# Values of band gaps across crystals of space group P-43m that contain phosphorus

We ran G0W0@PBE calculations in VASP on 12 crystals of space group P-43m that contain phosphorus and collected their band gaps in the table below. Keep in mind that the geometries were taken from a PBEsol relaxation done beforehand. No calculation is needed for the mean atomic mass: it follows from the chemical formula.

```
crystal   band gap (eV)  mean atomic mass (u)
KSrIn3P4           0.67                    66
GaIn3P4            1.38                    67
AlB3P4             1.55                    23
In3BP4             0.83                    60
Ga4As3P            1.59                    67
Al4SbP3            1.15                    40
AlIn3P4            1.85                    62
Al4P3N             1.21                    27
Ga3InP4            1.95                    56
Al4As3P            1.89                    45
Al3GaP4            2.20                    34
Al4Sb3P            1.42                    63
```

The band gap ranges from 0.67 eV for KSrIn3P4 up to 2.20 eV for Al3GaP4. Knowing the mean atomic mass of a crystal here does not tell you much about its band gap. Although KSrIn3P4 and Ga4As3P are close in mean atomic mass (66 u and 67 u), they are well apart in band gap (0.67 eV and 1.59 eV).